The data cover 9 crystals of two elements. Their Fermi velocity and density of states near the Fermi level were computed in VASP 6.6.1 at the MS2 level. A prior relaxation with PBE provided the structures for these calculations. The mean atomic mass is not a result of the calculations. It follows from the formula.

| crystal | mean atomic mass (u) | mean Fermi velocity (×10⁵ m/s) | DOS within 0.2 eV of the Fermi level (states/eV per atom) |
|---|---|---|---|
| NaIn (CsCl type) | 68.91 | 10.53 | 0.510 |
| CoSi2 (fluorite) | 38.37 | 7.58 | 0.337 |
| TaW2 (Fmmm) | 182.88 | 7.51 | 0.456 |
| WMo (CsCl type) | 139.90 | 6.32 | 0.491 |
| CdTe (rock salt) | 120.00 | 5.41 | 0.400 |
| YSi (Cmcm) | 58.50 | 4.61 | 0.498 |
| FeNi (CsCl type) | 57.27 | 3.50 | 1.090 |
| VS (NiAs type) | 41.50 | 3.42 | 0.803 |
| Ti3Nb (I4/mmm) | 59.13 | 2.36 | 1.570 |

The largest value of the Fermi velocity is 10.53 ×10⁵ m/s, for NaIn. The smallest is 2.36 ×10⁵ m/s, for Ti3Nb. The density of states near the Fermi level mostly falls as the Fermi velocity rises. Crystals with a higher Fermi velocity usually show a lower density of states near the Fermi level. NaIn and CdTe go against this tendency. NaIn has the higher Fermi velocity of the two (10.53 ×10⁵ m/s against 5.41 ×10⁵ m/s). Yet its density of states near the Fermi level is higher (0.510 states/eV per atom against 0.400 states/eV per atom).